Calculations with VASP at the G0W0@PBE level furnish the minimum direct gaps of the 6 crystals of space group Pm-3m that contain oxygen collected in the following table. The calculations start from structures that had been relaxed with PBEsol. The mean atomic mass depends only on the formula and is therefore not a calculated quantity.

```
crystal  minimum direct gap (eV)  mean atomic mass (u)
K3AuO                       0.89                  66.1
Mg3ZnO4                     5.51                  25.3
Mg3CdO4                     4.91                  31.2
K3BrO                       2.05                  42.6
K3IO                        2.28                  52.0
Ca3ZnO4                     2.53                  31.2
```

Of the crystals in the table, Mg3ZnO4 has the largest minimum direct gap, at 5.51 eV, and K3AuO the smallest, at 0.89 eV. A higher mean atomic mass tends to go with a smaller minimum direct gap in this table. The tendency does not hold for K3IO and K3BrO. Although the mean atomic mass of K3IO is higher (52.0 u as against 42.6 u), its minimum direct gap of 2.28 eV is larger than the 2.05 eV of K3BrO. A mean minimum direct gap of 1.74 eV is found for the 3 crystals that contain potassium, and one of 4.32 eV for the remaining crystals.